The ionisation energy and band gap of films that contain oxygen, as calculated

For 7 films that contain oxygen, the ionisation energy and band gap were calculated with PBE, using CP2K 2026.2, and are collected in the following table. All structures used here had first been relaxed with PBEsol.

| crystal | crystal structure | film | ionisation energy (eV) | band gap (eV) |
|---|---|---|---|---|
| HfSiO4(110) | I4_1/amd | 7.0 Å | 7.9 | 4.26 |
| GeSnO4(010) | Cmmm | 13.1 Å | 7.6 | 0.87 |
| AlGaCu2O4(11-20) | P-3m1 | 5.8 Å | 4.7 | 0.92 |
| HfTiO4(010) | Pc | 4.7 Å | 7.8 | 3.85 |
| TiO2(001) | Pnma | 9.0 Å | 6.6 | 2.66 |
| Sc2O3(0001) | R-3c | 7.1 Å | 8.5 | 4.87 |
| Mg5ZnO6(100) | C2/m | 6.3 Å | 5.2 | 3.14 |

- The band gap and the ionisation energy broadly rise together: the crystals with a larger band gap mostly have a higher ionisation energy.
- Against this tendency, Mg5ZnO6(100) has a larger band gap than GeSnO4(010) (3.14 eV against 0.87 eV) and still a lower ionisation energy (5.2 eV against 7.6 eV).
- The band gap is largest for Sc2O3(0001) (4.87 eV) and smallest for GeSnO4(010) (0.87 eV).